# Density, mean nearest-neighbour distance and band gap of crystals of space group Pmm2

The table below covers 9 crystals of space group Pmm2. The density, mean nearest-neighbour distance and band gap in it were calculated with PBE+D3, using VASP.

```json
[
  {"crystal": "MgGeCS", "density (g/cm³)": 3.5, "mean nearest-neighbour distance (Å)": 2.1181, "band gap (eV)": 0.500},
  {"crystal": "MgGeSeC", "density (g/cm³)": 4.3, "mean nearest-neighbour distance (Å)": 2.1588, "band gap (eV)": 0.260},
  {"crystal": "Zn4Te2SeS", "density (g/cm³)": 5.3, "mean nearest-neighbour distance (Å)": 2.4591, "band gap (eV)": 0.959},
  {"crystal": "Cu6SnSb", "density (g/cm³)": 9.2, "mean nearest-neighbour distance (Å)": 2.6145, "band gap (eV)": 0.000},
  {"crystal": "Cd4Te2SeS", "density (g/cm³)": 5.5, "mean nearest-neighbour distance (Å)": 2.6528, "band gap (eV)": 0.495},
  {"crystal": "MgHgTeSe", "density (g/cm³)": 5.8, "mean nearest-neighbour distance (Å)": 2.6588, "band gap (eV)": 0.482},
  {"crystal": "Hg4Te2SeS", "density (g/cm³)": 7.8, "mean nearest-neighbour distance (Å)": 2.6707, "band gap (eV)": 0.000},
  {"crystal": "CdHgTeSe", "density (g/cm³)": 6.8, "mean nearest-neighbour distance (Å)": 2.7135, "band gap (eV)": 0.000},
  {"crystal": "CaMgAsI", "density (g/cm³)": 3.1, "mean nearest-neighbour distance (Å)": 2.7190, "band gap (eV)": 1.073}
]
```

Density and mean nearest-neighbour distance don't seem to be connected in any clear way for these crystals.